### A table of crystals that contain oxygen: net spin moment per atom and volume per atom

Using PBEsol in VASP, we calculated the net spin moment per atom and volume per atom of 16 crystals that contain oxygen, and the results are collected in the table below. Mean atomic masses come straight from the formulae rather than from the calculations.

\begin{tabular}{lrrrr}
\hline
crystal & structure & net moment per atom (μB) & volume per atom (Å³) & mean atomic mass (u) \\
\hline
LiFePO4 & Pnma & 0.571 & 10.199 & 22.5 \\
MgMnO3 & cubic perovskite & 0.600 & 9.869 & 25.4 \\
KLiMn2O4 & Pmm2 & 1.000 & 12.105 & 27.5 \\
Mn4ZnCuO8 & F-43m & 0.644 & 9.635 & 34.0 \\
FeO & zinc blende & 2.001 & 11.707 & 35.9 \\
TiAl2BiO6 & R32 & 0.100 & 10.057 & 40.7 \\
MgCu2WO6 & R3 & 0.199 & 10.402 & 43.1 \\
MnInO3 & P6\_3/mmc & 0.740 & 11.488 & 43.6 \\
KVSeO & Pmm2 & 0.500 & 22.223 & 46.3 \\
TaNbCoO6 & Cm & 0.333 & 11.975 & 47.6 \\
Sr3Rh2O7 & I4/mmm & 0.162 & 12.844 & 48.4 \\
Rb2NiO2 & I4/mmm & 0.400 & 22.096 & 52.3 \\
GdNbO4 & C2/c & 1.167 & 12.428 & 52.4 \\
FeAgPd2O4 & C2/m & 0.225 & 12.354 & 55.1 \\
SrZrRuPbO6 & I-4 & 0.200 & 12.914 & 58.3 \\
La2FeBiO6 & R-3 & 0.486 & 14.266 & 63.9 \\
\hline
\end{tabular}

Of all the crystals here, KVSeO has the largest volume per atom, at 22.223 Å³, and Mn4ZnCuO8 the smallest volume per atom, at 9.635 Å³. Where the mean atomic mass is higher, the volume per atom is usually larger as well. The comparison of FeAgPd2O4 with KVSeO goes against the trend. With 55.1 u to 46.3 u, FeAgPd2O4 has the higher mean atomic mass, but with 12.354 Å³ to 22.223 Å³, its volume per atom is the smaller of the two. A similar mean atomic mass need not mean a similar volume per atom. Rb2NiO2 and GdNbO4 are all but level on mean atomic mass, at 52.3 u and 52.4 u, but their volume per atom comes to 22.096 Å³ and 12.428 Å³ respectively.